Transverse speed of sound and elastic constant C44 of crystals that contain antimony

Listed below are 9 crystals that contain antimony. Their transverse speed of sound and elastic constant C44 were calculated in GPAW with PBEsol.

```
crystal,structure,transverse speed of sound (km/s),C44 (GPa)
K4BeSb2,R-3m,1.5,3
In4SbAs3,P-43m,2.1,32
KMgSb,P4/nmm,2.2,11
AlGa2Sb3,P3m1,2.4,27
Ga4SbAs3,P-43m,2.6,46
TaFeSb,half-Heusler,2.9,83
Al4SbAs3,P-43m,3.1,46
CsSbO3,cubic perovskite,3.6,98
B4SbAs3,P-43m,4.5,133
```

Mostly, a crystal with a higher transverse speed of sound also has a higher elastic constant C44. An exception is KMgSb: its transverse speed of sound is higher than that of In4SbAs3 (2.2 km/s against 2.1 km/s), yet its elastic constant C44 is lower (11 GPa against 32 GPa). The highest elastic constant C44 belongs to B4SbAs3 at 133 GPa, the lowest elastic constant C44 to K4BeSb2 at 3 GPa.